For 12 crystals that contain hafnium, the minimum direct gaps given here were calculated with PBE, using CP2K 2026.2. All structures used here were previously relaxed with PBEsol. Unlike the other columns, the mean atomic mass is obtained from the formula alone and not from the calculations.

| crystal | minimum direct gap (eV) | mean atomic mass (u) |
|---|---|---|
| Hf2GeO6 (C222) | 4.60 | 58.4 |
| HfGeO4 (P2/c) | 3.60 | 52.5 |
| MgHf2ZnO6 (R3) | 4.72 | 54.3 |
| HfTiO4 (P2_1/c) | 2.20 | 48.4 |
| ZrHf2SnO8 (P-4m2) | 2.62 | 57.9 |
| HfTiPb2O6 (P4mm) | 2.78 | 73.7 |
| HfSiGe2O8 (Pm) | 1.90 | 40.0 |
| HfSiSn2O8 (I-4) | 2.40 | 47.7 |
| HfTi3O8 (Pm) | 3.18 | 37.5 |
| Hf2N2O (Cm) | 2.20 | 80.2 |
| ZrHf2O6 (P-3m1) | 3.91 | 60.5 |
| HfWO5 (Pmma) | 0.25 | 63.2 |

The minimum direct gap does not appear to follow the mean atomic mass in any systematic way for the crystals listed here.